All entries in the table below, the formation energy, density and mean nearest-neighbour distance of 13 crystals that contain niobium, are results of calculations with PBE performed in CP2K.

```
crystal      structure  formation energy (eV/atom)  density (g/cm³)  mean nearest-neighbour distance (Å)
NbAl6Mo          P-6m2                      -0.183            4.638                                 2.78
Nb3Ge       Cu3Au type                      -0.189            8.374                                 2.91
NbAu3Se4         P-43m                      -0.356            7.224                                 2.56
NbMo2CN2          I4mm                      -0.381            8.236                                 2.10
Zr2NbNiSi4          Pm                      -0.588            5.803                                 2.50
NbMoS4          Pmn2_1                      -0.713            4.683                                 2.42
TaNb3N4             Pm                      -0.829            8.148                                 2.06
Nb4CN4            I4/m                      -0.882            6.889                                 2.12
Ta5NbC2N4           Cm                      -1.004           12.784                                 2.10
Hf2Nb3CN4         Immm                      -1.261           10.300                                 2.23
NbMoO5            I4mm                      -2.111            3.438                                 1.88
Ta2NbWO8           P-1                      -2.415            9.053                                 2.01
Li2TaNbO6         I4mm                      -2.602            5.018                                 1.94
```

The formation energy and the mean nearest-neighbour distance broadly go together: where the formation energy is higher, the mean nearest-neighbour distance is usually larger as well. The tendency breaks down for TaNb3N4 and Hf2Nb3CN4: TaNb3N4 has the higher formation energy of the two (-0.829 eV/atom against -1.261 eV/atom), yet its mean nearest-neighbour distance (2.06 Å) is smaller than that of Hf2Nb3CN4 (2.23 Å). The mean nearest-neighbour distance spans a range from 1.88 Å for NbMoO5 to 2.91 Å for Nb3Ge.